## Table of mean nearest-neighbour distance, band gap and density for crystals of space group P4/nbm

For 11 crystals of space group P4/nbm, the mean nearest-neighbour distance, band gap and density were calculated with PBEsol in Quantum ESPRESSO 7.5. The results follow. Unlike the other columns, the mean atomic mass requires no calculation, only the formula.

| crystal | mean nearest-neighbour distance (Å) | band gap (eV) | mean atomic mass (u) | density (g/cm³) |
|---|---|---|---|---|
| LaIn6 | 2.92 | 0.0 | 118.26 | 7.46 |
| Ga4In | 2.69 | 0.0 | 78.74 | 6.50 |
| MnNiCl4 | 2.30 | 0.0 | 42.57 | 3.71 |
| Ga4Pb | 2.79 | 0.0 | 97.22 | 7.56 |
| BaRu2PbO6 | 2.11 | 0.0 | 64.27 | 8.61 |
| MnNiBr4 | 2.45 | 0.0 | 72.21 | 5.24 |
| ZrHfSe4 | 2.64 | 0.3 | 97.60 | 7.00 |
| Na2SrV4O12 | 1.81 | 3.0 | 27.86 | 3.16 |
| HfTiO4 | 1.91 | 3.0 | 48.39 | 7.81 |
| ZrGeO4 | 1.86 | 3.6 | 37.98 | 6.15 |
| YNbO4 | 1.96 | 3.6 | 40.97 | 5.70 |

The mean nearest-neighbour distance ranges from 1.81 Å for Na2SrV4O12 to 2.92 Å for LaIn6. The mean nearest-neighbour distance and the mean atomic mass broadly increase together across the table. Ga4In and ZrHfSe4 depart from this. Ga4In has the larger mean nearest-neighbour distance (2.69 Å against 2.64 Å), yet its mean atomic mass is lower (78.74 u against 97.60 u).